**On the electron affinity and ionisation energy of films with (0001) faces**

For 11 films with (0001) faces we list here the electron affinity and ionisation energy, which were obtained from calculations with PBEsol, carried out in GPAW. The geometries on which these values rest were obtained earlier by relaxation with PBE.

| crystal | crystal structure | film | electron affinity (eV) | ionisation energy (eV) |
|---|---|---|---|---|
| TiNiO3(0001) | R-3 | 18.4 Å | 6.788 | 6.8 |
| SrZnCdP2(0001) | – | 15 Å, Zn at the surface | 4.582 | 5.0 |
| Ge4F(0001) | – | 13 Å, H-capped, F at the surface | 6.764 | 6.8 |
| GaInO3(0001) | R-3 | 19.1 Å | 4.753 | 6.2 |
| Si(0001) | P6_3/mmc | 15.9 Å, H-capped | 3.694 | 4.4 |
| In2O3(0001) | R-3c | 9.8 Å | 5.203 | 6.5 |
| SiSn(0001) | P-6m2 | 21.1 Å, H-capped | 4.245 | 4.3 |
| Ge4H(0001) | – | 13 Å, H-capped, H at the surface | 4.037 | 4.2 |
| Ge3N4(0001) | P6_3/m | 6.2 Å | 5.053 | 6.1 |
| SiO2(0001) | P3_121 | 5.5 Å | 4.859 | 8.3 |
| MgSiO3(0001) | R-3 | 18.3 Å | 0.966 | 5.2 |

The largest electron affinity in the table belongs to TiNiO3(0001) and the smallest to MgSiO3(0001), the two values being 6.788 eV and 0.966 eV. Comparing the electron affinity with the ionisation energy, one finds that the two mostly rise together, a larger electron affinity going with a higher ionisation energy in most of the table.

A departure from this tendency is seen for SiSn(0001) and MgSiO3(0001). Of the two, SiSn(0001) has the larger electron affinity, 4.245 eV compared with 0.966 eV, whereas its ionisation energy, 4.3 eV, is lower than the 5.2 eV of MgSiO3(0001). A mean electron affinity of 3.441 eV is found for the 4 crystals that contain silicon, and of 5.311 eV for the rest.